Calculated basal-plane lattice thermal conductivity at 300 K and density for crystals that contain gallium

We report the basal-plane lattice thermal conductivity at 300 K and density of 8 crystals that contain gallium. All values were computed with r2SCAN in the unnamed code.

```
crystal       structure  basal-plane lattice thermal conductivity at 300 K (W/(m K))  density (g/cm³)
Ga2In5Sb7           R3m                                                           11             5.56
Ga3BiP2            P3m1                                                           12             5.58
Ga3In2Sb5           R3m                                                           13             5.54
Ga3In2Sb5         I-4m2                                                           15             5.55
Ga4In2Sb3As3       P3m1                                                           17             5.48
Ga2InAs2P          P3m1                                                           21             5.07
Ga2BSbAs2          P3m1                                                           45             5.50
GaN            P4_2/mnm                                                          134             5.84
```

At 5.84 g/cm³, GaN shows the highest density of the set. Ga2InAs2P shows the lowest, with 5.07 g/cm³. The density and the basal-plane lattice thermal conductivity at 300 K show no clear relation in this table. For the 3 crystals that contain arsenic, the density averages 5.35 g/cm³. For the others, it averages 5.61 g/cm³.